# Table of densities of states near the Fermi level, crystals that contain niobium

For 19 crystals that contain niobium, the densities of states near the Fermi level were calculated with PBE using FLEUR. The results are collected in the following table. The structures used here are those obtained from a relaxation with PBEsol. Unlike the other columns, the mean atomic mass is not obtained from the calculations but from the composition.

```
crystal    structure  mean atomic mass (u)  DOS within 0.2 eV of the Fermi level (states/eV per atom)
ErNbS4         I-4m2                 64.73                                                      3.226
MgNb3          Pm-3n                 75.76                                                      1.503
TiNb            Pmm2                 70.39                                                      1.372
ScNb3           P2/m                 80.92                                                      1.322
TaNb3Mo2       P-3m1                108.59                                                      0.843
TaNb2C3          R32                 67.13                                                      0.798
HfNbO4         P-4m2                 55.90                                                      0.655
TaNbV2Si4       Pmmm                 61.01                                                      0.586
Nb2Si      CdI2 type                 71.30                                                      0.520
Zr2NbO6       I4/mmm                 41.26                                                      0.518
NbPb2B           R3m                129.53                                                      0.514
ZrNb3N4         R-3m                 53.25                                                      0.446
NbSiC2        P6_3mc                 36.25                                                      0.418
TiNbSi4         Amm2                 42.19                                                      0.415
HfNbCN         P-6m2                 74.35                                                      0.393
NbSi2         P6_422                 49.69                                                      0.389
Ta3NbC4       P4/mmm                 85.47                                                      0.308
HfNb3WC5         R3m                 70.11                                                      0.307
TaNbB2          Amm2                 73.87                                                      0.225
```

Of the crystals in the table, ErNbS4 has the highest density of states near the Fermi level (3.226 states/eV per atom) and TaNbB2 the lowest (0.225 states/eV per atom). No clear relation between the density of states near the Fermi level and the mean atomic mass is apparent in this table. With values of 0.520 states/eV per atom and 0.514 states/eV per atom, Nb2Si and NbPb2B hardly differ in density of states near the Fermi level. Their mean atomic mass, however, is 71.30 u and 129.53 u respectively.